### Maximum gap near the Fermi level and maximum atomic spin moment in point defects in crystals that contain lithium, computed values

The table lists maximum gap near the Fermi level and maximum atomic spin moment for 8 point defects in crystals that contain lithium, all calculated at the HSEsol level with VASP 6.6.1. Before these calculations, all structures had been relaxed using PBE.

\begin{tabular}{lrrrr}
\hline
crystal & crystal structure & defect & max. gap near the Fermi level (eV) & max. spin moment of an atom (μB) \\
\hline
LiO & P6\_3/mmc & N-doped, cell of 32 atoms & 1.56 & 0.499 \\
LiI & NiAs type & Te-doped, cell of 48 atoms & 3.77 & 0.411 \\
LiCoO2 & R-3m & Cl-doped, cell of 28 atoms & 2.28 & 0.381 \\
Li6BrClO2 & P4/mmm & Li vacancy (2-fold site), cell of 29 atoms & 5.10 & 0.364 \\
LiP5 & Pna2\_1 & P vacancy (site 1 of 5), cell of 23 atoms & 0.83 & 0.285 \\
LiInSe2 & Pna2\_1 & In vacancy, cell of 31 atoms & 1.47 & 0.275 \\
LiIO3 & P6\_3 & F interstitial, cell of 31 atoms & 3.99 & 0.121 \\
Li3As & Fm-3m & Li vacancy (next to 8 Li), cell of 63 atoms & 1.48 & 0.036 \\
\hline
\end{tabular}

The maximum gap near the Fermi level ranges from 0.83 eV for the P vacancy in LiP5 to 5.10 eV for the Li vacancy in Li6BrClO2. For these entries, maximum gap near the Fermi level and maximum atomic spin moment appear unrelated. The 4 crystals that contain oxygen have a mean maximum gap near the Fermi level of 3.23 eV. The others average 1.89 eV.